Comparing lattice parameter a, density and formation energy across crystals of space group P6_3mc that contain carbon

The table gives calculated lattice parameter a, density and formation energy for 10 crystals of space group P6_3mc that contain carbon. The calculations were done in GPAW at the r2SCAN level. The mean atomic mass column is simply worked out from each formula.

\begin{tabular}{lrrrr}
\hline
crystal & a (Å) & mean atomic mass (u) & density (g/cm³) & formation energy (eV/atom) \\
\hline
GePb3C2 & 3.956 & 119.71 & 8.78 & 1.115 \\
RuWCN & 2.885 & 77.73 & 12.29 & 0.221 \\
GeSn3C2 & 3.776 & 75.46 & 6.36 & 0.717 \\
SnC & 3.559 & 65.36 & 6.80 & 0.685 \\
CuCSN & 3.792 & 30.41 & 2.97 & 0.109 \\
Si3GeC2 & 3.242 & 30.15 & 3.80 & 0.227 \\
TiC & 3.553 & 29.94 & 4.18 & -0.493 \\
VSiC2 & 3.105 & 25.76 & 3.90 & -0.028 \\
TiSiC2 & 3.187 & 24.99 & 3.53 & -0.213 \\
SiC & 3.084 & 20.05 & 3.20 & -0.323 \\
\hline
\end{tabular}

When we compare the formation energy with the mean atomic mass, we see that a higher formation energy usually comes with a higher mean atomic mass. This does not hold for SnC and RuWCN, though: the formation energy of SnC is higher (0.685 eV/atom compared with 0.221 eV/atom), yet its mean atomic mass is lower than that of RuWCN (65.36 u compared with 77.73 u). On average, the formation energy is 0.686 eV/atom for the 3 crystals that contain germanium and -0.006 eV/atom for the rest. The highest formation energy we found belongs to GePb3C2, at 1.115 eV/atom. The lowest belongs to TiC, at -0.493 eV/atom.